Table of crystals that contain cerium with their computed volume per atom, band gap and density

What you see in the table are the volume per atom, band gap and density of 10 crystals that contain cerium, calculated with PBE using CP2K 2026.2. We didn't compute the mean atomic mass. It is set by the formula of each crystal.

```
crystal       structure  volume per atom (Å³)  band gap (eV)  mean atomic mass (u)  density (g/cm³)
CeZr3        Cu3Au type                 24.98           0.00                   103              6.9
CePdBi     half-Heusler                 27.88           0.18                   152              9.0
Ce2ZrO6          I4/mmm                 12.82           1.96                    52              6.7
Ce3HfO8          P4/mmm                 12.91           1.85                    61              7.8
CeSeO      half-Heusler                 22.07           0.00                    78              5.9
Ce3ZrO8          P4/mmm                 13.03           1.87                    53              6.8
CeHfO4           P4/mmm                 12.16           1.90                    64              8.7
CeO2           fluorite                 13.70           1.85                    57              7.0
CeCo2Si2         I4/mmm                 15.31           0.00                    63              6.8
CeFeCoGe2         I-4m2                 16.71           0.00                    80              8.0
```

If you scan the volume per atom column, the top value belongs to CePdBi with 27.88 Å³ and the bottom value to CeHfO4 with 12.16 Å³. In general, a larger volume per atom comes with a smaller band gap in this table, with some exceptions.

One pair that breaks the pattern is CePdBi and CeCo2Si2. The volume per atom of CePdBi is 27.88 Å³ and that of CeCo2Si2 is 15.31 Å³, yet the band gap of CePdBi, 0.18 eV, is larger than the 0.00 eV of CeCo2Si2. For the 6 crystals that contain oxygen, the volume per atom averages 14.45 Å³, compared with 21.22 Å³ for the remaining ones. As a rule, band gaps from PBE are smaller than measured ones. One thing to remember about PBE is that its volumes are usually slightly too large and its densities slightly too low.